The table lists the density of states near the Fermi level, surface energy, work function and maximum atomic spin moment of 6 films with (010) faces, calculated with PBEsol in CP2K.

| crystal | crystal structure | film | DOS within 0.2 eV of the Fermi level (states/eV per atom) | surface energy (J/m²) | work function (eV) | max. spin moment of an atom (μB) |
|---|---|---|---|---|---|---|
| Ti2CrN3(010) | Immm | 8.3 Å | 0.34 | 1.306 | 3.423 | 2.97 |
| NiCuRu(010) | Imm2 | 3.6 Å | 1.33 | 2.425 | 5.162 | 0.82 |
| VW2Si6(010) | Immm | 3.9 Å | 1.11 | 2.597 | 4.489 | 1.10 |
| Ti3CrCN3(010) | Cm | 4.5 Å | 0.53 | 3.137 | 3.698 | 1.68 |
| Al3CoNiPt(010) | Amm2 | 6.2 Å | 0.53 | 1.768 | 4.878 | 0.30 |
| CrPbO4(010) | Cmmm | 6.7 Å | 0.42 | 0.469 | 6.102 | 2.17 |

On the whole, the density of states near the Fermi level falls as the maximum atomic spin moment rises, though not in every case. An exception is VW2Si6(010): its maximum atomic spin moment is larger than that of Al3CoNiPt(010) (1.10 μB against 0.30 μB), yet its density of states near the Fermi level is higher (1.11 states/eV per atom against 0.53 states/eV per atom). Of the crystals listed, Ti2CrN3(010) has the largest maximum atomic spin moment, at 2.97 μB, and Al3CoNiPt(010) the smallest maximum atomic spin moment, at 0.30 μB.